This entry lists 12 films with (110) faces together with their band gap and electron affinity, which I obtained from HSE06@PBE calculations in GPAW. Before these calculations I relaxed the structures with PBE.

```
crystal,crystal structure,film,band gap (eV),electron affinity (eV)
Na2Se(110),antifluorite,14.5 Å,2.8,2.49
SiGe(110),zinc blende,"11.9 Å, H-capped",1.6,3.23
In3AsP2(110),–,"13 Å, As at the surface",1.5,3.87
NaS2(110),I-42d,3.4 Å,3.4,2.51
RbNaICl(110),P4mm,9.7 Å,4.7,1.65
CdSe(110),zinc blende,8.8 Å,2.1,4.23
KCl(110),CsCl type,8.1 Å,5.4,1.18
MgSnP2(110),I-42d,6.3 Å,1.3,4.52
NaC(110),I4_1/acd,9.6 Å,4.6,1.27
Cd2As2O7(110),C2/m,5.6 Å,3.6,5.20
Al2O3(110),C2/m,5.7 Å,5.7,2.84
KNaCl2(110),–,"8 Å, K at the surface",5.6,1.03
```

In this set the band gap is smallest for MgSnP2(110) (1.3 eV) and largest for Al2O3(110) (5.7 eV). As a rule, a larger band gap goes with a smaller electron affinity in this table. An exception I find is Cd2As2O7(110), whose band gap (3.6 eV) is larger than that of SiGe(110) (1.6 eV) while its electron affinity (5.20 eV) is larger than that of SiGe(110) (3.23 eV).